## Calculated mean nearest-neighbour distance and formation energy for crystals of space group Fm-3m

We ran PBEsol calculations in GPAW for 10 crystals of space group Fm-3m. The table shows the resulting mean nearest-neighbour distance and formation energy.

| crystal | mean nearest-neighbour distance (Å) | formation energy (eV/atom) |
|---|---|---|
| Sr2NbAlO6 | 2.086 | -3.10 |
| KNa2IrF6 | 2.255 | -2.04 |
| Cs2LiGaCl6 | 2.645 | -1.71 |
| ZrSn2PbO6 | 2.232 | -1.58 |
| K2CuPbCl6 | 2.674 | -1.31 |
| Cs2AuAsCl6 | 2.746 | -1.18 |
| Cs2PtI6 | 2.976 | -1.05 |
| Na2AgSbBr6 | 2.954 | -0.93 |
| Na3Bi | 3.290 | -0.38 |
| Cu3Pt | 2.530 | -0.07 |

Where the formation energy is higher, the mean nearest-neighbour distance is usually larger too. An example against the trend: Cu3Pt has a formation energy of -0.07 eV/atom, Cs2AuAsCl6 one of -1.18 eV/atom. The mean nearest-neighbour distance of Cu3Pt is 2.530 Å, which is smaller than 2.746 Å for Cs2AuAsCl6. The mean nearest-neighbour distance ranges from 2.086 Å for Sr2NbAlO6 to 3.290 Å for Na3Bi.